Here are 11 crystals of space group R-3m. Their density, volume per atom and density of states near the Fermi level were calculated with rev-vdW-DF2 in VASP 6.6.1.

| crystal | density (g/cm³) | volume per atom (Å³) | DOS within 0.2 eV of the Fermi level (states/eV per atom) |
|---|---|---|---|
| Ti2PTe2 | 5.8 | 21.70 | 0.468 |
| ZnPbO2 | 7.8 | 16.11 | 0.033 |
| In2GeTe4 | 6.4 | 30.12 | 0.293 |
| TaSe2 | 8.5 | 22.04 | 0.546 |
| Zr3Te4 | 6.6 | 28.13 | 0.757 |
| In2SnTe4 | 6.4 | 31.65 | 0.347 |
| CuCl2 | 3.8 | 19.66 | 1.107 |
| GaPbTe | 7.0 | 32.19 | 0.536 |
| NiSb2Te4 | 7.0 | 27.58 | 0.680 |
| ZrTe2 | 6.3 | 30.38 | 0.332 |
| Sc2GeTe4 | 5.3 | 30.00 | 1.032 |

I see no consistent link between the density of states near the Fermi level and the volume per atom in these data.